## Results for point defects in crystals that contain tungsten: distance to the site's neighbours and change in volume per atom

For 7 point defects in crystals that contain tungsten, the distance to the site's neighbours and change in volume per atom were calculated with r2SCAN, using VASP 6.6.1. The results are collected in the following table.

| crystal | crystal structure | defect | mean distance to neighbours (Å) | change in volume (%) |
|---|---|---|---|---|
| WS3 | ReO3 type | V-doped, cell of 32 atoms | 2.308 | -0.67 |
| HfTiW2O8 | Cmm2 | 6.25% H | 2.008 | -0.43 |
| WMoSi4 | P2 | 8.33% P | 2.615 | 0.22 |
| Ta2W2Mo | R3m | Ag-doped, cell of 35 atoms | 2.801 | 0.41 |
| WO3 | P-42_1m | 25% Ta | 1.964 | 1.86 |
| VWN2 | Pmm2 | 25% Sn | 2.268 | 3.27 |
| V2W2MoC3N2 | Cm | 16.7% S | 2.279 | 4.26 |

In this table, knowing the distance to the site's neighbours of a crystal said little about its change in volume per atom. The mean distance to the site's neighbours was 2.565 Å for the 3 crystals that contain molybdenum and 2.137 Å for the others. Of all the crystals listed, Ag-doped Ta2W2Mo had the largest distance to the site's neighbours and WO3 with 25% Ta the smallest.